The table below lists the Fermi velocity, density of states near the Fermi level and formation energy of 10 crystals that contain titanium, which I calculated with optB88-vdW in CP2K.

| crystal | structure | mean Fermi velocity (×10⁵ m/s) | DOS within 0.2 eV of the Fermi level (states/eV per atom) | formation energy (eV/atom) |
|---|---|---|---|---|
| TiMo | R-3m | 4.103 | 1.23 | 0.1302 |
| TiMo | Cmmm | 4.634 | 1.14 | −0.1086 |
| TiN | rock salt | 6.887 | 0.43 | −2.0293 |
| TiPd | CsCl type | 3.490 | 1.58 | −0.4941 |
| TiPd | Pmma | 2.924 | 1.18 | −0.5726 |
| TiH2 | fluorite | 1.878 | 0.60 | −0.5217 |
| TiTe | WC type | 1.880 | 0.40 | −0.5786 |
| TiTaC2 | P4/mmm | 6.763 | 0.30 | −0.9679 |
| TiWC | R3m | 2.619 | 0.72 | −0.4444 |
| TiMo | CsCl type | 4.067 | 1.75 | −0.0651 |

If we sort the table by density of states near the Fermi level, TiTaC2 comes at one end with 0.30 states/eV per atom and TiMo (CsCl type) at the other with 1.75 states/eV per atom. As a rough rule, the higher the formation energy, the higher the density of states near the Fermi level, with some exceptions. Not every pair fits. For TiMo (Cmmm) and TiPd (CsCl type) the formation energy is −0.1086 eV/atom and −0.4941 eV/atom, the density of states near the Fermi level 1.14 states/eV per atom and 1.58 states/eV per atom, so TiMo (Cmmm) has the lower density of states near the Fermi level in spite of its higher formation energy. The mean density of states near the Fermi level is 1.37 states/eV per atom for the 3 crystals that contain molybdenum and 0.74 states/eV per atom for all others.